Here we look at 9 crystals of three elements. Their Fermi velocities, as listed below, are results of calculations with WC, performed in GPAW 26.7.0. Before these calculations were made, the structures were relaxed with PBE. The mean atomic mass given in the table is not a result of the calculations. It follows directly from the chemical formula.

<table>
<tr><th>crystal</th><th>structure</th><th>mean atomic mass (u)</th><th>mean Fermi velocity (×10⁵ m/s)</th></tr>
<tr><td>Al2PtIr</td><td>P4/mmm</td><td>110.32</td><td>8.634</td></tr>
<tr><td>CuSbTe2</td><td>R3m</td><td>110.13</td><td>3.687</td></tr>
<tr><td>Nb2PC</td><td>P3m1</td><td>57.20</td><td>3.662</td></tr>
<tr><td>PtTeSe</td><td>P3m1</td><td>133.88</td><td>4.894</td></tr>
<tr><td>MnMoN2</td><td>P-6m2</td><td>44.73</td><td>1.898</td></tr>
<tr><td>CoNiB2</td><td>Amm2</td><td>34.81</td><td>3.234</td></tr>
<tr><td>MgCuO2</td><td>P-6m2</td><td>29.96</td><td>2.900</td></tr>
<tr><td>FeCo2Ge</td><td>Heusler</td><td>61.59</td><td>2.587</td></tr>
<tr><td>TaWN2</td><td>Imm2</td><td>98.20</td><td>5.389</td></tr>
</table>

Broadly speaking, the Fermi velocity increases with the mean atomic mass in this set, so that a higher mean atomic mass generally means a higher Fermi velocity. Not every crystal fits this picture. For MnMoN2 the mean atomic mass is 44.73 u, which is higher than the 29.96 u of MgCuO2, but for MgCuO2 the Fermi velocity is 2.900 ×10⁵ m/s, and that of MnMoN2, 1.898 ×10⁵ m/s, is lower.